Below are the Poisson's ratio and volume per atom of 6 crystals that contain niobium. They were calculated, not measured. The method was MACE-MPA-0, and the program was MACE.

```
crystal             Poisson's ratio  volume per atom (Å³)
TaNb3O8 (Pmmm)               0.3576                12.192
LuYNb2O8 (P1)                0.3009                12.260
Nb2Co8CuMo (P-4m2)           0.3319                12.294
Ta2NbC3 (Pmc2_1)             0.3620                12.294
TaNbAl6 (C2/m)               0.2082                15.344
NbWMo2 (P2/m)                0.3374                16.357
```

No crystal in the table exceeds the volume per atom of NbWMo2, which is 16.357 Å³. None falls below that of TaNb3O8, which is 12.192 Å³. The Poisson's ratios and the volumes per atom of these crystals appear unrelated. Nb2Co8CuMo and NbWMo2 have nearly the same Poisson's ratio, 0.3319 and 0.3374. Their volumes per atom differ clearly, 12.294 Å³ against 16.357 Å³.